Below: density of states near the Fermi level, degree of spin polarisation near the Fermi level and maximum atomic spin moment for 6 crystals that contain magnesium, as calculated with r2SCAN+rVV10 in VASP. Geometry: relaxed with PBEsol prior to the calculations recorded here. The mean atomic mass was added from the formula and did not come from the calculations.

| crystal | structure | mean atomic mass (u) | DOS within 0.2 eV of the Fermi level (states/eV per atom) | degree of spin polarisation (%) | max. spin moment of an atom (μB) |
|---|---|---|---|---|---|
| Mg4VN4 | P-43m | 22.7 | 0.3 | 100 | 1.1 |
| MgCuO2 | P3m1 | 30.0 | 0.4 | 73 | 0.6 |
| Mg2ZnCuO4 | P4mm | 30.2 | 0.1 | 93 | 0.6 |
| MgTi | P4/mmm | 36.1 | 0.8 | 8 | 0.9 |
| CeMg2 | cubic Laves | 62.9 | 2.2 | 71 | 1.0 |
| LaCeMg2 | Heusler | 81.9 | 1.8 | 47 | 1.0 |

The table showed a tendency for the degree of spin polarisation near the Fermi level to be lower in crystals whose mean atomic mass was higher. One case ran the other way: Mg2ZnCuO4, with the higher mean atomic mass (30.2 u against 30.0 u for MgCuO2), had a degree of spin polarisation near the Fermi level of 93 %, higher than the 73 % of MgCuO2. At the top of the range for degree of spin polarisation near the Fermi level stood Mg4VN4 with 100 %, and at the bottom stood MgTi with 8 %.